## Crystals of two elements compared by density and volume per atom

For 12 crystals of two elements, the density and volume per atom were computed with PBE, using the unnamed plane-wave code. The results are given in the table. Keep in mind that the mean atomic mass is taken from the formula and is not an outcome of the calculations.

```
crystal    structure  mean atomic mass (u)  density (g/cm³)  volume per atom (Å³)
LaOs3     Cu3Au type                177.40           16.521                  17.8
Sn2I          rutile                121.44            4.942                  40.8
ZrMo3          Pm-3n                 94.77            9.001                  17.5
TiSe3          P-62m                 71.20            4.905                  24.1
TaC3       ReO3 type                 54.25            4.848                  18.6
Ag3B4          P-3m1                 52.41            5.989                  14.5
Cu3O2         I4/mmm                 44.53            6.091                  12.1
Cu3O2          Pm-3m                 44.53            6.402                  11.5
MnSi     zinc blende                 41.51            3.463                  19.9
VSi2        I4_1/amd                 35.70            3.867                  15.3
Ca2B3           R-3m                 22.52            2.505                  14.9
CaH3          P4/mbm                 10.78            1.058                  16.9
```

Of all the crystals listed, LaOs3 has the highest density, at 16.521 g/cm³. The lowest value belongs to CaH3, at 1.058 g/cm³. The mean atomic mass and the density tend to go together in this table: a higher mean atomic mass usually comes with a higher density. TiSe3 and Cu3O2 (Pm-3m) go against this trend. TiSe3 has the higher mean atomic mass of the two (71.20 u against 44.53 u), yet its density (4.905 g/cm³) is lower than that of Cu3O2 (Pm-3m) (6.402 g/cm³). Comparing TiSe3 with Cu3O2 (Pm-3m), the larger volume per atom of TiSe3 (24.1 Å³, against 11.5 Å³) explains why it is less dense despite its heavier atoms. Another exception is found for TaC3 and Cu3O2 (I4/mmm). With 54.25 u, TaC3 has a higher mean atomic mass than Cu3O2 (I4/mmm) with 44.53 u, while the density of TaC3 (4.848 g/cm³) is lower than that of Cu3O2 (I4/mmm) (6.091 g/cm³). Even though its atoms are heavier, TaC3 ends up less dense than Cu3O2 (I4/mmm). The reason is that each atom in TaC3 takes up more room, 18.6 Å³ compared with 12.1 Å³.